We calculated the minimum optical phonon frequency and Poisson's ratio of 7 crystals that contain indium with MACE-MPA-0 in MACE, and the table summarizes the results.

```
crystal,structure,min. optical phonon at Γ (cm⁻¹),Poisson's ratio
GaIn3SbAs3,Pmm2,46.73,0.3153
Ti2InB,P6_3/mmc,59.60,0.3070
Ga3In5Au4,P-43m,35.97,0.3860
In3Cu4Sn,Pmm2,38.43,0.3763
In2PN,P3m1,62.49,0.3436
InFeH2O4,Pm,119.30,0.2662
Mg2AlInO5,P6_3/mmc,45.02,0.3284
```

Of all the crystals listed, InFeH2O4 has the highest minimum optical phonon frequency, at 119.30 cm⁻¹. The lowest value belongs to Ga3In5Au4, at 35.97 cm⁻¹. Crystals with a higher minimum optical phonon frequency mostly have a lower Poisson's ratio, though this is a tendency and not a strict rule. In2PN and GaIn3SbAs3 go against this trend. In2PN has the higher minimum optical phonon frequency of the two (62.49 cm⁻¹ against 46.73 cm⁻¹), yet its Poisson's ratio (0.3436) is higher than that of GaIn3SbAs3 (0.3153).